**Results for films that contain sulfur: electron affinity, minimum direct gap and ionisation energy**

For 6 films that contain sulfur, I calculated the electron affinity, minimum direct gap and ionisation energy with r2SCAN, using the unnamed code. The values are collected below. Before these calculations, the structures were relaxed with a different method, LDA.

| crystal | crystal structure | film | electron affinity (eV) | minimum direct gap (eV) | ionisation energy (eV) |
|---|---|---|---|---|---|
| In2S3(11-20) | R-3 | 6.5 Å | 4.39 | 2.21 | 6.550 |
| Zr2SN2(11-20) | P6_3/mmc | 7.1 Å | 3.86 | 2.00 | 5.855 |
| Mg2CdHg2Te3S2(010) | Cm | 8.7 Å | 3.78 | 2.06 | 5.844 |
| Cu2SnS3(010) | Cc | 11.3 Å | 4.65 | 0.24 | 4.892 |
| MgSnTeS(11-20) | R3m | 14.2 Å | 3.45 | 1.45 | 4.640 |
| Y4Te4SeS(100) | Imm2 | 8.9 Å | 3.47 | 0.89 | 4.304 |

The minimum direct gap ranges from 0.24 eV for Cu2SnS3(010) to 2.21 eV for In2S3(11-20). As a rule, though not without exceptions, a larger minimum direct gap goes together with a higher ionisation energy in this table. An exception is Mg2CdHg2Te3S2(010): its minimum direct gap (2.06 eV) is larger than that of Zr2SN2(11-20) (2.00 eV), yet its ionisation energy (5.844 eV) is lower than that of Zr2SN2(11-20) (5.855 eV).